Crystals that contain yttrium compared by volume per atom, effective hole mass and minimum direct gap

This memo covers 10 crystals that contain yttrium. Their volume per atom, effective hole mass and minimum direct gap come from PBEsol calculations run in ABINIT 10.8.3 and are given in the table that follows.

| crystal | structure | volume per atom (Å³) | hole mass (mₑ) | minimum direct gap (eV) |
|---|---|---|---|---|
| Y2ScAlN4 | Cmmm | 12.4 | 0.307 | 0.3 |
| YTaS4 | P2/c | 21.1 | 0.419 | 1.2 |
| Y2SeO2 | I4/mmm | 17.1 | 0.539 | 2.5 |
| YSc2InN4 | C2/m | 12.3 | 0.540 | 1.3 |
| YScIn2N4 | R-3m | 12.6 | 0.609 | 1.9 |
| YAlO3 | cubic perovskite | 9.9 | 0.731 | 3.4 |
| YGaO3 | cubic perovskite | 10.9 | 0.775 | 3.4 |
| YScO3 | P3m1 | 12.1 | 0.884 | 4.0 |
| YGa5N6 | P-3m1 | 10.2 | 0.994 | 0.8 |
| YAlO3 | P3m1 | 11.8 | 1.288 | 3.1 |

Sorting by volume per atom and by effective hole mass gives broadly opposite orders, since crystals with a larger volume per atom tend to have a smaller effective hole mass. When YAlO3 (P3m1) and YAlO3 (cubic perovskite) are compared, the tendency is reversed: YAlO3 (P3m1) has the larger volume per atom, 11.8 Å³ against 9.9 Å³, yet its effective hole mass is larger, 1.288 mₑ against 0.731 mₑ. The volume per atom spans a range from 9.9 Å³ for YAlO3 (cubic perovskite) up to 21.1 Å³ for YTaS4.